# Sheets that contain gallium, with computed mean nearest-neighbour distance and band gap

The table below lists the mean nearest-neighbour distance and band gap of 13 sheets that contain gallium, as calculated with r2SCAN in VASP.

| crystal | mean nearest-neighbour distance (Å) | band gap (eV) |
|---|---|---|
| V3GaIn2Ge3C3 | 2.2804 | 0.00 |
| Ga2AgSbS5 | 2.3881 | 0.00 |
| Ga3Au3Te2Se4 | 2.4683 | 0.00 |
| GaBi2SbTe6 | 2.9117 | 0.52 |
| Ga3Tl3Te2Se4 | 2.5822 | 0.77 |
| GaIn2Bi3S9 | 2.5711 | 1.67 |
| Ga2In6TeSe6S | 2.5680 | 1.87 |
| AlGaSeS | 2.3706 | 2.22 |
| Al3GaIn2Te3Se3 | 2.5239 | 2.24 |
| Al3GaIn2Se4S2 | 2.4182 | 2.26 |
| Al4GaInSe6 | 2.4516 | 2.29 |
| Al3GaIn2Se6 | 2.4661 | 2.36 |
| Ga4Se3S | 2.4132 | 2.48 |

If the crystals that contain aluminium are taken separately, 5 in number, their mean band gap is found to be 2.27 eV, compared with 0.91 eV for the remainder. No clear relation between the band gap and the mean nearest-neighbour distance can be seen in this table.